Crystals of three elements: calculated densities of states near the Fermi level

The densities of states near the Fermi level in this table belong to 9 crystals of three elements and result from calculations with revTPSS in VASP. Before these calculations, another method, r2SCAN, relaxed the structures. You do not need a calculation for the mean atomic mass, since the formula already gives it.

```
crystal            DOS within 0.2 eV of the Fermi level (states/eV per atom)  mean atomic mass (u)
LaPd2Ge2 (I4/mmm)                                                       0.56                 99.40
NbWO5 (I4mm)                                                            0.27                 50.96
Ta3NbRu4 (I4/mmm)                                                       0.82                130.00
TiTaAl4 (Amm2)                                                          0.41                 56.12
GaIn3Te4 (Pmmm)                                                         0.45                115.57
TaPbS2 (P6_3/mmc)                                                       0.32                113.07
NbAl5Ni2 (I4/mmm)                                                       0.29                 43.15
Si4CN3 (Cmmm)                                                           0.25                 20.80
TiAl4W (Amm2)                                                           0.60                 56.61
```

The density of states near the Fermi level ranges from 0.25 states/eV per atom for Si4CN3 up to 0.82 states/eV per atom for Ta3NbRu4. You can see a tendency for the density of states near the Fermi level to be higher where the mean atomic mass is higher. GaIn3Te4 and TiAl4W go against the tendency. The mean atomic mass of GaIn3Te4 is higher (115.57 u, compared with 56.61 u), and still its density of states near the Fermi level is lower: 0.45 states/eV per atom compared with 0.60 states/eV per atom.